For 15 films with (110) faces, ionisation energy, minimum direct gap and electron affinity were calculated with r2SCAN, using VASP. Before these calculations, each structure was relaxed with PBEsol.

```
crystal       crystal structure                    film  ionisation energy (eV)  minimum direct gap (eV)  electron affinity (eV)
GaBi(110)           zinc blende                   9.0 Å                     4.1                     0.37                     3.9
CaCdTe2(110)                  –  9 Å, Cd at the surface                     5.6                     0.62                     5.2
GaAs(110)           zinc blende                   6.0 Å                     5.2                     1.15                     4.8
PbSnS2(110)              P4/mmm                   8.7 Å                     3.8                     0.34                     3.4
MgCdTe2(110)              I-42d                   9.1 Å                     5.9                     2.53                     3.3
GaP(110)            zinc blende                   7.7 Å                     5.6                     2.10                     4.1
Si(110)                    Ia-3         9.3 Å, H-capped                     4.6                     0.59                     4.0
MgSiN2(110)               I-42d                   9.8 Å                     5.5                     3.33                     2.4
AgGaS2(110)               I-42d                  12.0 Å                     6.2                     2.05                     4.1
ScCuSe2(110)              I-42d                   8.0 Å                     6.0                     1.13                     5.0
Mg2Sn(110)         antifluorite                  11.9 Å                     3.9                     0.41                     3.7
ZrGeTe4(110)             Cmc2_1                   3.8 Å                     5.2                     1.40                     3.9
SiC(110)            zinc blende        12.3 Å, H-capped                     5.3                     2.19                     3.1
LaSb(110)             rock salt                   4.6 Å                     4.0                     1.07                     3.0
GaAgSe2(110)              I-42d                   6.3 Å                     6.0                     1.63                     4.4
```

MgSiN2(110) has the largest minimum direct gap in the table, 3.33 eV, and PbSnS2(110) the smallest, 0.34 eV. Where the minimum direct gap is larger, the ionisation energy is usually higher too.

The trend fails for SiC(110) against ScCuSe2(110). Minimum direct gap: 2.19 eV and 1.13 eV. Ionisation energy: 5.3 eV and 6.0 eV. So SiC(110) has the larger minimum direct gap, yet its ionisation energy is lower. Averaged over the 3 crystals that contain magnesium, the minimum direct gap is 2.09 eV. The remaining crystals average 1.22 eV.